**Calculated minimum direct gap, ionisation energy and electron affinity for sheets that contain oxygen**

The minimum direct gap, ionisation energy and electron affinity given here for 9 sheets that contain oxygen are results of PBEsol calculations carried out with Quantum ESPRESSO.

```
crystal   minimum direct gap (eV)  ionisation energy (eV)  electron affinity (eV)
In2Cd2O5                     0.94                     7.7                   6.813
Zn2In2O5                     1.51                     8.0                   6.612
W2MoO6                       1.73                     6.4                   5.216
InClO                        2.98                     7.7                   4.928
SnSO4                        4.45                     8.1                   3.657
CdPb5O6                      2.34                     4.6                   2.268
HfSnO3                       3.83                     5.5                   2.033
SnSiO3                       3.97                     5.6                   1.912
Ba3SO6                       3.08                     4.4                   1.350
```

Where the minimum direct gap is larger, the electron affinity is usually smaller. SnSO4 does not follow this tendency. Compared with Ba3SO6, it has the larger minimum direct gap (4.45 eV against 3.08 eV), but the larger electron affinity (3.657 eV against 1.350 eV). Among the crystals listed, the electron affinity is largest for In2Cd2O5 at 6.813 eV and smallest for Ba3SO6 at 1.350 eV.